The table below gives the maximum atomic spin moment and volume per atom of 11 crystals that contain sulfur, calculated with PBE+D3(BJ) in the unnamed code. These results do not tell us whether each crystal can be made. Some of them exist only as calculations.

| crystal | structure | max. spin moment of an atom (μB) | volume per atom (Å³) |
|---|---|---|---|
| VMoS4 | P-3m1 | 0.6 | 16.87 |
| ReW2MoS8 | P-6m2 | 0.2 | 17.30 |
| VPtS4 | P2/m | 1.0 | 17.39 |
| TiReS4 | P-6m2 | 0.3 | 17.63 |
| HfVS4 | P2/m | 0.9 | 18.83 |
| NbReSe2S2 | P3m1 | 0.2 | 18.94 |
| VPtSe3S | P3m1 | 1.3 | 19.40 |
| TaReSe3S | P3m1 | 0.2 | 19.50 |
| TaRe2SnSe3S5 | P3m1 | 0.2 | 19.76 |
| VSn2Se3S3 | P3m1 | 1.2 | 22.07 |
| VS2 | Imma | 0.9 | 28.68 |

The volume per atom runs from 16.87 Å³ for VMoS4 up to 28.68 Å³ for VS2. Sorting the table by maximum atomic spin moment does not put the volume per atom in any recognisable order.